**Computed formation energy and density of crystals of space group P-3m1**

Below are the formation energy and density of 10 crystals of space group P-3m1. These were computed, not measured. We used PBE as run in GPAW. The mean atomic mass came from the formula alone, not from the calculations.

```
crystal	mean atomic mass (u)	formation energy (eV/atom)	density (g/cm³)
Ta2Co9W	90	-0.18	12.506
GePb2	162	0.25	7.388
Ag2Bi3	169	0.09	9.966
In2CuAu	123	-0.13	9.588
TiNb2C3	45	-0.74	6.851
Al6Co3Ni2Ag	47	-0.44	6.175
LuYAl2O6	41	-3.20	5.807
Zn3Te2S	81	-0.23	6.273
Sr2ZrTiS6	51	-1.63	3.539
VMo3N4	49	-0.57	8.401
```

GePb2 had the highest formation energy in the table, 0.25 eV/atom. LuYAl2O6 had the lowest, −3.20 eV/atom. Mean atomic mass and formation energy tended to rise together. A higher mean atomic mass usually came with a higher formation energy. Sr2ZrTiS6 went against this. Its mean atomic mass was higher than that of Al6Co3Ni2Ag (51 u against 47 u). Yet its formation energy was lower: −1.63 eV/atom against −0.44 eV/atom.